The values in the table come from PBEsol calculations in Elk and give the densities of states near the Fermi level of 8 crystals that contain tungsten. A relaxation with r2SCAN provides the crystal structures used here. Unlike the other values, the mean atomic mass follows from the formula and requires no calculation.

```
crystal             mean atomic mass (u)  DOS within 0.2 eV of the Fermi level (states/eV per atom)
Nb2WCN2 (Pm)                        68.3                                                        0.2
RbWP2F (P4/mmm)                     70.1                                                        0.5
WMoN2 (P6_3/mmc)                    77.0                                                        0.3
HfVW2Si4 (Pmm2)                     88.7                                                        0.5
WP (NiAs type)                     107.4                                                        0.4
HfNbW2Mo4 (P4/mmm)                 127.9                                                        0.6
WAs (I4_1md)                       129.4                                                        0.7
TaW (Cmmm)                         182.4                                                        0.8
```

The density of states near the Fermi level is highest for TaW, at 0.8 states/eV per atom, and lowest for Nb2WCN2, at 0.2 states/eV per atom. On the whole, the mean atomic mass rises with the density of states near the Fermi level, with some exceptions. The tendency does not hold for RbWP2F and WP. With 0.5 states/eV per atom against 0.4 states/eV per atom, RbWP2F has the higher density of states near the Fermi level, yet its mean atomic mass is lower: 70.1 u against 107.4 u.